# A table of elastic constant C44 and bulk modulus for crystals of space group P3m1 that contain selenium

Below are 14 crystals of space group P3m1 that contain selenium with their elastic constant C44 and bulk modulus, calculated with MACE-MPA-0 using MACE. The mean atomic mass is not a calculated result. It follows from the formula.

<table>
<tr><th>crystal</th><th>C44 (GPa)</th><th>bulk modulus (GPa)</th><th>mean atomic mass (u)</th></tr>
<tr><td>Mg6TeSe3S2</td><td>14.9</td><td>47</td><td>47.87</td></tr>
<tr><td>ZnHgTeSe</td><td>13.5</td><td>41</td><td>118.14</td></tr>
<tr><td>Mg2Zn2SeS3</td><td>20.5</td><td>59</td><td>44.32</td></tr>
<tr><td>ZnHgSe2</td><td>14.2</td><td>46</td><td>105.98</td></tr>
<tr><td>Mg2BeSeS2</td><td>9.4</td><td>55</td><td>33.45</td></tr>
<tr><td>LiInSe2</td><td>9.0</td><td>29</td><td>69.93</td></tr>
<tr><td>MgCdSeS</td><td>14.1</td><td>46</td><td>61.94</td></tr>
<tr><td>MgZn2Se3</td><td>18.2</td><td>53</td><td>65.33</td></tr>
<tr><td>ZnCdHgSe3</td><td>12.5</td><td>43</td><td>102.55</td></tr>
<tr><td>Zn6TeSe4S</td><td>20.2</td><td>55</td><td>72.32</td></tr>
<tr><td>Zn5CdSeS5</td><td>22.2</td><td>63</td><td>56.55</td></tr>
<tr><td>Hg3Te2Se</td><td>12.2</td><td>38</td><td>155.99</td></tr>
<tr><td>Cd3HgSeS3</td><td>12.2</td><td>47</td><td>89.12</td></tr>
<tr><td>Cu4SeS3</td><td>17.3</td><td>71</td><td>53.67</td></tr>
</table>

Cu4SeS3 has the highest bulk modulus in the table, at 71 GPa. LiInSe2 has the lowest bulk modulus, at 29 GPa. The mean atomic mass mostly goes down as the bulk modulus goes up.

ZnHgSe2 and LiInSe2 go against this. ZnHgSe2 has the higher bulk modulus (46 GPa against 29 GPa), yet its mean atomic mass is higher (105.98 u against 69.93 u). The 8 crystals that contain sulfur have a mean bulk modulus of 55 GPa, the rest one of 42 GPa.